### The effective hole mass and electron affinity of sheets that contain sulfur as calculated

Listed here are the effective hole mass and electron affinity of 8 sheets that contain sulfur, each value calculated with LDA in GPAW. The structures used here were relaxed beforehand with PBE+D3(BJ).

\begin{tabular}{lrrr}
\hline
crystal & form & hole mass (mₑ) & electron affinity (eV) \\
\hline
SiS2 & 2 layers & 1.14 & 3.59 \\
WSeS & single layer & 0.48 & 3.94 \\
WS2 & single layer & 0.42 & 4.04 \\
WMo2S6 & single layer & 0.54 & 4.33 \\
Sb2S3 & 2 layers & 0.90 & 5.46 \\
HfS2 & 3 layers & 0.24 & 5.53 \\
Zr2Hf2Se3S5 & single layer & 0.17 & 5.58 \\
TiSn2S6 & 2 layers & 0.30 & 6.18 \\
\hline
\end{tabular}

In this table the largest electron affinity belongs to TiSn2S6, with 6.18 eV, and the smallest electron affinity to SiS2, with 3.59 eV. I find that a larger effective hole mass usually goes with a smaller electron affinity here. The tendency does not hold for Sb2S3 and WSeS. The effective hole mass of Sb2S3 is larger (0.90 mₑ against 0.48 mₑ), but its electron affinity (5.46 eV) is larger than that of WSeS (3.94 eV). I split the table into the 3 crystals that contain tungsten and the others. The mean electron affinity is 4.10 eV for the first group and 5.27 eV for the second.